The table lists the ionisation energy, electron affinity and band gap of 9 films that contain potassium. All values were calculated with HSE06@PBE in GPAW. Structures were relaxed beforehand with PBEsol.

\begin{tabular}{lrrrrr}
\hline
crystal & crystal structure & film & ionisation energy (eV) & electron affinity (eV) & band gap (eV) \\
\hline
KNa2H3S3(100) & – & 11 Å, K at the surface & 4.80 & 0.902 & 3.897 \\
KClO4(001) & Pnma & 10.9 Å & 8.82 & 1.171 & 7.644 \\
RbK5Cl6(010) & C2/m & 20.0 Å & 6.87 & 1.185 & 5.685 \\
K4TeSe(11-20) & R-3m & 5.6 Å & 4.12 & 1.592 & 2.532 \\
K2HgO2(110) & I4/mmm & 8.3 Å & 5.46 & 1.658 & 3.798 \\
KNaSe(110) & half-Heusler & 10.3 Å & 4.48 & 1.750 & 2.732 \\
K3Na2Bi5S10(11-20) & – & 10 Å, Na at the surface & 5.21 & 3.482 & 1.732 \\
KSbF6(001) & Fm-3m & 9.0 Å & 11.63 & 3.740 & 7.888 \\
KBrF6(11-20) & R-3 & 11.3 Å & 9.40 & 4.355 & 5.042 \\
\hline
\end{tabular}

Where the band gap is larger, the ionisation energy is mostly higher too. KNaSe(110) has a larger band gap than K3Na2Bi5S10(11-20), at 2.732 eV against 1.732 eV. Yet its ionisation energy is lower, at 4.48 eV against 5.21 eV. The 3 crystals that contain sodium have a mean ionisation energy of 4.83 eV. The others have a mean of 7.72 eV.